# Electron affinity, band gap and ionisation energy for films that contain selenium

For 10 films that contain selenium, the electron affinity, band gap and ionisation energy were calculated in SIESTA 5.4.2 with PBE. The results are tabulated here. Before these calculations, each structure was relaxed with PBEsol.

```
crystal	crystal structure	film	electron affinity (eV)	band gap (eV)	ionisation energy (eV)
Na2Li2TeSe(11-20)	R3m	11.8 Å	2.0	2.4	4.40
Bi2SeO2(101)	I4/mmm	7.4 Å	2.9	1.7	4.66
Zn2SeS(010)	Cm	5.8 Å	3.3	2.4	5.70
Zn5TeSe3S(010)	Imm2	6.0 Å	3.3	1.8	5.11
HgPb3Te3Se(010)	Amm2	12.1 Å	3.6	1.1	4.62
Be3HgSe2S2(11-20)	R3m	7.3 Å	3.6	2.0	5.53
Ge4Te2SeS(010)	Cm	4.0 Å	3.9	0.6	4.49
Pb3Te2Se(001)	Immm	13.4 Å	4.1	0.4	4.48
ZnSe2(110)	Pa-3	4.4 Å	4.2	1.0	5.23
InCuSe2(110)	I-42d	6.1 Å	4.5	0.7	5.18
```

Where the band gap is larger, the electron affinity is usually smaller. Be3HgSe2S2(11-20) runs against this: its band gap is larger than that of Bi2SeO2(101) (2.0 eV against 1.7 eV), yet its electron affinity is larger (3.6 eV against 2.9 eV). The same holds for ZnSe2(110) against Ge4Te2SeS(010): band gap 1.0 eV against 0.6 eV, hence larger for ZnSe2(110), while the electron affinity of ZnSe2(110) (4.2 eV) is larger than the 3.9 eV of Ge4Te2SeS(010).